The table lists the elastic constant C13 and Poisson's ratio of 16 crystals of three elements. All values were calculated with SevenNet-0 in SevenNet 0.13.0.

```
crystal            C13 (GPa)  Poisson's ratio
Si5SnC6 (P3m1)           106           0.2662
Ba3Zr2O7 (I4/mmm)         68           0.2696
LiBiO3 (R-3c)             66           0.2776
Ta3Nb2N5 (P-6m2)         220           0.3012
NaFeSn (P6_3/mmc)         26           0.3046
CaZn2O3 (I4/mmm)         104           0.3291
Zn6TeSe5 (P3m1)           35           0.3371
HfNbN2 (P-3m1)           226           0.3451
Ti4CrN5 (R-3m)           213           0.3602
ZrHfGe2 (P4/mmm)          47           0.3670
Al2CuAg (R3m)             86           0.3703
Ni2PdPt (I4/mmm)         197           0.3735
TaPt6Mo (P-6m2)          209           0.4104
ThPd2Ge2 (I4/mmm)        116           0.4269
Ni2SeS (P3m1)             66           0.4380
FeHgPt2 (P4/mmm)         117           0.4507
```

The Poisson's ratio is highest for FeHgPt2, at 0.4507, and lowest for Si5SnC6, at 0.2662. No clear trend links the Poisson's ratios to the elastic constants C13 in these data. Splitting the table helps here. The 3 crystals that contain platinum have a mean Poisson's ratio of 0.4115, the others one of 0.3379.